## Computed shear modulus, transverse speed of sound, band gap and mean nearest-neighbour distance for a set of crystals of space group Cmmm that contain oxygen

For 12 crystals of space group Cmmm that contain oxygen, the shear modulus, transverse speed of sound, band gap and mean nearest-neighbour distance were calculated with PBE, using the unnamed plane-wave code, and are listed below.

| crystal | shear modulus (GPa) | transverse speed of sound (km/s) | band gap (eV) | mean nearest-neighbour distance (Å) |
|---|---|---|---|---|
| BaSrHf2O6 | 95 | 3.497 | 3.6 | 2.23 |
| CaZr2PbO6 | 82 | 3.621 | 3.0 | 2.20 |
| HfWO4 | 78 | 2.845 | 0.0 | 2.04 |
| NbOsO4 | 99 | 3.439 | 0.0 | 2.01 |
| TaRuO4 | 76 | 3.019 | 0.0 | 2.01 |
| Ti2Sn3O10 | 93 | 4.037 | 1.7 | 2.00 |
| VWO4 | 113 | 3.848 | 0.0 | 1.96 |
| ZrGeO4 | 103 | 4.317 | 1.3 | 1.96 |
| HfGeO4 | 109 | 3.760 | 1.5 | 1.96 |
| TiGeO4 | 117 | 4.846 | 1.2 | 1.93 |
| W2TeO9 | 110 | 4.346 | 0.6 | 1.91 |
| W2MoO9 | 110 | 4.468 | 0.3 | 1.91 |

The transverse speed of sound ranges from 2.845 km/s for HfWO4 to 4.846 km/s for TiGeO4. As a tendency, the crystals with the larger mean nearest-neighbour distances have the lower transverse speeds of sound. CaZr2PbO6 and TaRuO4 depart from this tendency. The mean nearest-neighbour distance of CaZr2PbO6 is larger (2.20 Å against 2.01 Å), but its transverse speed of sound is higher (3.621 km/s against 3.019 km/s). The 3 crystals that contain germanium have a mean transverse speed of sound of 4.308 km/s, the others a mean of 3.680 km/s.